**Computed volume per atom and density of crystals that contain silver**

This table gives calculated values of the volume per atom and density for 9 crystals that contain silver. The calculations used LDA and were carried out in VASP. Unlike the other quantities, the mean atomic mass is determined by the formula alone and was not calculated. Whether each of these crystals can be made is not settled by calculations of this type, and some have so far been described only on paper.

```
crystal	structure	mean atomic mass (u)	volume per atom (Å³)	density (g/cm³)
Na2Ag2SeS	P4mm	62.13	19.245	5.4
LiAgH2	I4_1/amd	29.21	8.555	5.7
Cs2AgBiF6	Fm-3m	69.67	18.959	6.1
AlAgPbAs2	Pmmm	98.38	26.066	6.3
AgRuO3	Fd-3m	51.39	12.081	7.1
AlAg	CsCl type	67.43	15.786	7.1
Ag2Se	Cmcm	98.24	20.774	7.9
Ag2Se	antifluorite	98.24	20.019	8.1
AgBiO2	P4mm	87.21	14.374	10.1
```

The volume per atom ranges from 8.555 Å³ for LiAgH2 to 26.066 Å³ for AlAgPbAs2. The volume per atom and the mean atomic mass vary largely in the same direction: a larger volume per atom usually coincides with a higher mean atomic mass. A counterexample is provided by Na2Ag2SeS and AgBiO2. With a volume per atom of 19.245 Å³, Na2Ag2SeS exceeds the 14.374 Å³ of AgBiO2 in this respect, yet its mean atomic mass is lower: 62.13 u, as opposed to 87.21 u for AgBiO2.